Calculations with Hartree-Fock in VASP gave the minimum direct gaps of the 9 crystals that contain oxygen listed here. All structures used here had been relaxed beforehand with HSE06. The mean atomic mass required no calculation. It was determined from the formula of each crystal.

| crystal | mean atomic mass (u) | minimum direct gap (eV) |
|---|---|---|
| Ba3SnO4 (Amm2) | 74.3 | 9.43 |
| AlAgO2 (P6_3/mmc) | 41.7 | 11.91 |
| InAgO2 (P6_3/mmc) | 63.7 | 10.80 |
| ScAgO2 (P6_3/mmc) | 46.2 | 11.92 |
| In2Ge2O7 (C2/m) | 44.3 | 12.84 |
| Ba3PbO4 (Amm2) | 85.4 | 9.45 |
| Ba3CdO4 (Amm2) | 73.5 | 9.05 |
| Nb2MoO8 (Cmm2) | 37.3 | 10.92 |
| ZrO2 (P2_1/c) | 41.1 | 14.08 |

Of all entries, the minimum direct gap of ZrO2 was largest (14.08 eV), and that of Ba3CdO4 was smallest (9.05 eV). As a tendency, the minimum direct gap was smaller for crystals with a higher mean atomic mass. In2Ge2O7 and Nb2MoO8 did not follow this tendency. In2Ge2O7 had the higher mean atomic mass of the two (44.3 u against 37.3 u), but its minimum direct gap of 12.84 eV was larger than the 10.92 eV of Nb2MoO8. The mean minimum direct gap was 9.31 eV for the 3 crystals that contain barium, and 12.08 eV for the rest.